Listed are 17 films with (10-10) faces with their surface energy and mean nearest-neighbour distance, as calculated by PET-OMat-S in UPET.

```json
[
  {"crystal": "MgCd2O3(10-10)", "crystal structure": "P-3m1", "film": "8.4 Å", "surface energy (J/m²)": 1.64, "mean nearest-neighbour distance (Å)": 2.1374},
  {"crystal": "RbC8(10-10)", "crystal structure": "P6/mmm", "film": "8.6 Å", "surface energy (J/m²)": 2.47, "mean nearest-neighbour distance (Å)": 1.6077},
  {"crystal": "Zn(10-10)", "crystal structure": "hcp", "film": "11.4 Å", "surface energy (J/m²)": 0.54, "mean nearest-neighbour distance (Å)": 2.7113},
  {"crystal": "ZrTiN2(10-10)", "crystal structure": "R-3m", "film": "5.4 Å", "surface energy (J/m²)": 2.43, "mean nearest-neighbour distance (Å)": 2.0063},
  {"crystal": "NiMoP2(10-10)", "crystal structure": "P6_3/mmc", "film": "14.5 Å", "surface energy (J/m²)": 1.45, "mean nearest-neighbour distance (Å)": 2.3200},
  {"crystal": "Ru(10-10)", "crystal structure": "hcp", "film": "14.1 Å", "surface energy (J/m²)": 2.83, "mean nearest-neighbour distance (Å)": 2.6395},
  {"crystal": "ZrRuAs(10-10)", "crystal structure": "P-62m", "film": "11.3 Å", "surface energy (J/m²)": 1.83, "mean nearest-neighbour distance (Å)": 2.5901},
  {"crystal": "TaW2N3(10-10)", "crystal structure": "P-62m", "film": "17.3 Å", "surface energy (J/m²)": 1.83, "mean nearest-neighbour distance (Å)": 2.1706},
  {"crystal": "CoNi2Si6(10-10)", "crystal structure": "P-3m1", "film": "6.6 Å", "surface energy (J/m²)": 1.49, "mean nearest-neighbour distance (Å)": 2.2945},
  {"crystal": "ZrSiC2(10-10)", "crystal structure": "P6_3mc", "film": "11.4 Å", "surface energy (J/m²)": 0.74, "mean nearest-neighbour distance (Å)": 1.9479},
  {"crystal": "ZnNiSn2(10-10)", "crystal structure": "P-3m1", "film": "14.4 Å", "surface energy (J/m²)": 0.73, "mean nearest-neighbour distance (Å)": 2.5635},
  {"crystal": "Ni(10-10)", "crystal structure": "hcp", "film": "8.5 Å", "surface energy (J/m²)": 2.05, "mean nearest-neighbour distance (Å)": 2.4272},
  {"crystal": "TaN(10-10)", "crystal structure": "P-62m", "film": "12.0 Å", "surface energy (J/m²)": 2.12, "mean nearest-neighbour distance (Å)": 2.0850},
  {"crystal": "NbCrGe(10-10)", "crystal structure": "P-62m", "film": "17.4 Å", "surface energy (J/m²)": 2.29, "mean nearest-neighbour distance (Å)": 2.5273},
  {"crystal": "Ni2Ge(10-10)", "crystal structure": "P6_3/mmc", "film": "3.4 Å", "surface energy (J/m²)": 1.52, "mean nearest-neighbour distance (Å)": 2.3664},
  {"crystal": "CoSn(10-10)", "crystal structure": "P6/mmm", "film": "15.1 Å", "surface energy (J/m²)": 1.30, "mean nearest-neighbour distance (Å)": 2.5842},
  {"crystal": "AlP(10-10)", "crystal structure": "wurtzite", "film": "16.7 Å", "surface energy (J/m²)": 0.79, "mean nearest-neighbour distance (Å)": 2.3539}
]
```

Values of the surface energy range from 0.54 J/m² for Zn(10-10) to 2.83 J/m² for Ru(10-10). For the crystals listed, the mean nearest-neighbour distance shows no clear dependence on the surface energy. A similar surface energy does not imply a similar mean nearest-neighbour distance: ZrSiC2(10-10) and ZnNiSn2(10-10), with 0.74 J/m² and 0.73 J/m², have a mean nearest-neighbour distance of 1.9479 Å and 2.5635 Å, respectively.